Listed here are 9 crystals that contain gallium together with their Young's modulus, transverse speed of sound and maximum zone-centre phonon frequency without LO shift. All values were obtained from PET-OMat-S+D3(BJ) calculations carried out in UPET 0.3.1.

| crystal | structure | Young's modulus (GPa) | transverse speed of sound (km/s) | max. phonon at Γ, no LO shift (cm⁻¹) |
|---|---|---|---|---|
| GaIn4Sb3As2 | Cm | 58.14 | 2.0 | 233 |
| Ga3InSb4 | P-4m2 | 64.39 | 2.1 | 218 |
| AlGa5Sb6 | Cm | 74.88 | 2.4 | 323 |
| AlGa2Sb2As | Imm2 | 80.64 | 2.5 | 342 |
| AlGa4In2As7 | Imm2 | 84.66 | 2.5 | 368 |
| GaInP2 | P3m1 | 94.67 | 2.9 | 366 |
| Ga5InP6 | Cm | 112.27 | 3.2 | 383 |
| Al2Ga5InP8 | Cm | 113.63 | 3.4 | 458 |
| Al2GaP2N | P3m1 | 131.30 | 3.9 | 574 |

At 3.9 km/s, Al2GaP2N has the highest transverse speed of sound in the table, and GaIn4Sb3As2, at 2.0 km/s, has the lowest. Crystals with a higher Young's modulus generally have a higher transverse speed of sound as well. Averaged over the 4 crystals that contain phosphorus, the transverse speed of sound is 3.4 km/s. The remaining crystals give a mean of 2.3 km/s.